**Computed minimum direct gaps of crystals of space group R3m**

For 9 crystals of space group R3m we computed the minimum direct gaps at the GLLB-SC level in GPAW 26.7.0. The results are given in the following table. The crystal structures used here had been relaxed beforehand with r2SCAN. The mean atomic mass in the table comes straight from the formula, not from the calculations.

| crystal | minimum direct gap (eV) | mean atomic mass (u) |
|---|---|---|
| Ge2SiN4 | 3.77 | 32.77 |
| RbClO3 | 7.98 | 33.78 |
| GaAlP2 | 3.00 | 39.66 |
| Ge2SnN4 | 2.03 | 45.71 |
| MgCdS2 | 3.58 | 50.21 |
| AlInSbP | 0.60 | 73.63 |
| ZnCdTeSe | 1.39 | 96.09 |
| Cd2TeSe | 0.76 | 107.85 |
| Tl3AsSe3 | 1.70 | 132.14 |

The minimum direct gap is largest for RbClO3 (7.98 eV) and smallest for AlInSbP (0.60 eV). As a rule of thumb for this table, the higher the mean atomic mass, the smaller the minimum direct gap, although the trend is not strict. One exception is Tl3AsSe3 compared with AlInSbP: Tl3AsSe3 has the higher mean atomic mass of the two (132.14 u against 73.63 u), yet its minimum direct gap is larger (1.70 eV against 0.60 eV). If we take only the 3 crystals that contain selenium, the mean minimum direct gap is 1.28 eV. For the rest it is 3.49 eV.